Using VASP, the electronic permittivity and density were calculated at the PBE level for 16 crystals of space group R32, and the values are summarised in the following table.

| crystal | electronic relative permittivity | density (g/cm³) |
|---|---|---|
| BaSc2B2O7 | 2.766 | 2.762 |
| CaHfAl2O6 | 4.331 | 6.082 |
| MgSnO3 | 4.020 | 5.437 |
| LuYAl2O6 | 4.149 | 6.734 |
| Ca2SiCO6 | 2.852 | 2.644 |
| AlGaO3 | 3.810 | 5.101 |
| Al5BN6 | 4.905 | 3.231 |
| YScAl2O6 | 4.444 | 4.691 |
| SnPbO3 | 6.345 | 8.038 |
| KBe2BO3F2 | 2.159 | 2.285 |
| CO2 | 2.860 | 2.592 |
| LaYGa2O6 | 4.828 | 6.519 |
| TiO2 | 3.066 | 1.888 |
| BaAl2B2O7 | 2.498 | 2.952 |
| NaNO3 | 2.200 | 2.095 |
| CaZrAl2O6 | 4.524 | 4.616 |

At 6.345, the electronic permittivity of SnPbO3 is the highest in the set. The lowest value, 2.159, belongs to KBe2BO3F2. A higher electronic permittivity is, on the whole, accompanied by a higher density.

This tendency is not without exceptions. Al5BN6 has a higher electronic permittivity than LuYAl2O6 (4.905 against 4.149), yet its density is lower (3.231 g/cm³ against 6.734 g/cm³). A further exception is TiO2: its electronic permittivity of 3.066 is higher than that of BaAl2B2O7 (2.498), yet its density, 1.888 g/cm³, is lower than the 2.952 g/cm³ found for BaAl2B2O7. The electronic permittivity of Al5BN6 (4.905) is close to that of LaYGa2O6 (4.828), whereas their densities differ appreciably (3.231 g/cm³ and 6.519 g/cm³).